Gap between filled and empty levels and defect formation energy in a set of point defects in crystals that contain silicon

Each row is one of 8 point defects in crystals that contain silicon. The gap between filled and empty levels and defect formation energy come from calculations with PBEsol. The program was GPAW.

| crystal | crystal structure | defect | gap between filled and empty levels (eV) | defect formation energy (eV) |
|---|---|---|---|---|
| Si3Ge3N8 | Imm2 | Si vacancy (6-fold site), cell of 27 atoms | 1.754 | 8.9 |
| Si2Ge5 | C2/m | Ge-on-Si antisite (next to 4 Ge), cell of 28 atoms | 0.384 | 0.0 |
| Si7Ge5 | Cm | Si vacancy (site 7 of 7), cell of 23 atoms | 0.131 | 2.8 |
| Si14GePb | P-42m | Si interstitial, cell of 33 atoms | 0.081 | 2.3 |
| Si2GeN4 | R3m | N vacancy (site 3 of 4), cell of 27 atoms | 0.000 | 4.3 |
| Si3N4 | I-43d | H interstitial, cell of 29 atoms | 0.000 | 2.8 |
| TiSi5C6 | P3m1 | C vacancy (site 5 of 6), cell of 47 atoms | 0.000 | 3.3 |
| SiGe | R3m | Ge vacancy (next to 1 Ge and 3 Si), +2.4% biaxial strain in the (0001) plane, cell of 31 atoms | 0.000 | 3.6 |

Sorting by gap between filled and empty levels does not sort by defect formation energy. In this set they seem unrelated.